**Worked example with films with (111) faces that contain iron and their maximum atomic spin moment, work function and density of states near the Fermi level**

In this example we computed the maximum atomic spin moment, work function and density of states near the Fermi level of 12 films with (111) faces that contain iron. Every calculation used PBEsol and was run in Quantum ESPRESSO.

| crystal | crystal structure | film | max. spin moment of an atom (μB) | work function (eV) | DOS within 0.2 eV of the Fermi level (states/eV per atom) |
|---|---|---|---|---|---|
| Fe13Mo2(111) | – | 12 Å, Mo at the surface | 2.4 | 3.686 | 0.80 |
| Fe(111) | – | 7 Å, Fe at the surface | 2.7 | 4.110 | 1.24 |
| Fe2Mo7(111) | – | 8 Å, Fe at the surface | 2.3 | 4.413 | 0.71 |
| Fe3Ge(111) | Cu3Au type | 8.3 Å | 2.3 | 4.795 | 0.66 |
| Fe3Pt(111) | Cu3Au type | 4.2 Å | 2.9 | 4.922 | 1.23 |
| FeNi3(111) | Cu3Au type | 4.0 Å | 2.9 | 5.120 | 1.18 |
| Fe3Ni(111) | Cu3Au type | 10.0 Å | 2.7 | 5.122 | 1.24 |
| FeRu(111) | – | 8 Å, Ru at the surface | 1.3 | 5.180 | 1.19 |
| Fe2Co3Ni3(111) | – | 8 Å, Co at the surface | 2.8 | 5.185 | 0.95 |
| FeCo3(111) | Cu3Au type | 8.0 Å | 2.7 | 5.196 | 0.98 |
| FeCo(111) | – | 8 Å, Fe at the surface | 2.4 | 5.278 | 1.22 |
| Fe2Ni3Pt3(111) | – | 8 Å, Pt at the surface | 2.9 | 5.459 | 0.74 |

We looked for a trend between the density of states near the Fermi level and the maximum atomic spin moment and did not find one in this table. A close look at FeNi3(111) and FeRu(111) was useful. Their density of states near the Fermi level was almost equal, 1.18 states/eV per atom and 1.19 states/eV per atom, yet the maximum atomic spin moment was 2.9 μB for FeNi3(111) and 1.3 μB for FeRu(111).